For 11 sheets that contain germanium, we calculated ionisation energy and mean nearest-neighbour distance with LDA in GPAW. The results are in the table.

| crystal | form | ionisation energy (eV) | mean nearest-neighbour distance (Å) |
|---|---|---|---|
| GeSnSe2S2 | single layer | 6.02 | 2.477 |
| Sc2Ge2Se5 | single layer | 5.85 | 2.663 |
| TaVGeS6 | single layer | 5.82 | 2.363 |
| GeP | single layer | 5.80 | 2.329 |
| GeBi2Te2S2 | single layer | 5.32 | 2.796 |
| GaGeTe | single layer | 5.19 | 2.486 |
| Cr2SiGeTe6 | 2 layers | 5.07 | 2.528 |
| GeSb2Te4 | single layer | 4.99 | 2.933 |
| CrGeTe3 | single layer | 4.97 | 2.560 |
| Ge2SeS | single layer | 4.49 | 2.427 |
| Ge4Se3S | single layer | 4.45 | 2.460 |

We see no clear link between the ionisation energy and the mean nearest-neighbour distance here. The highest ionisation energy is found for GeSnSe2S2 (6.02 eV), the lowest ionisation energy for Ge4Se3S (4.45 eV).